### Crystals that contain boron: maximum zone-centre phonon frequency without LO shift, transverse speed of sound, density and elastic constant C13

The table below gives maximum zone-centre phonon frequency without LO shift, transverse speed of sound, density and elastic constant C13 for 8 crystals that contain boron, calculated with MACE-MPA-0 using MACE. Some of the crystals listed exist only on paper. Calculations like these do not show which of them can be made.

| crystal | max. phonon at Γ, no LO shift (cm⁻¹) | transverse speed of sound (km/s) | density (g/cm³) | C13 (GPa) |
|---|---|---|---|---|
| GaBSbP (P3m1) | 432.2 | 2.932 | 4.86 | 30.47 |
| InBAsN (R3m) | 558.6 | 2.038 | 5.77 | 45.96 |
| Zr2BC (P4/mmm) | 477.2 | 4.598 | 6.07 | 99.13 |
| InBP2 (P3m1) | 584.3 | 2.346 | 4.26 | 69.58 |
| Ni6BAs2 (P-62m) | 436.8 | 2.533 | 8.52 | 153.63 |
| Hf5B4N (R-3m) | 496.1 | 2.916 | 11.45 | 136.05 |
| BPO4 (I-4) | 1086.9 | 4.800 | 2.64 | 41.23 |
| InBAsN (P3m1) | 558.7 | 2.144 | 5.71 | 55.55 |

As a rule, the elastic constant C13 is higher where the density is higher. This is a tendency, not a strict law. InBAsN (R3m) and InBP2 go against this tendency. InBAsN (R3m) has the higher density of the two (5.77 g/cm³ against 4.26 g/cm³), yet its elastic constant C13 (45.96 GPa) is lower than that of InBP2 (69.58 GPa). Of the crystals listed, Ni6BAs2 has the highest elastic constant C13 (153.63 GPa) and GaBSbP the lowest (30.47 GPa).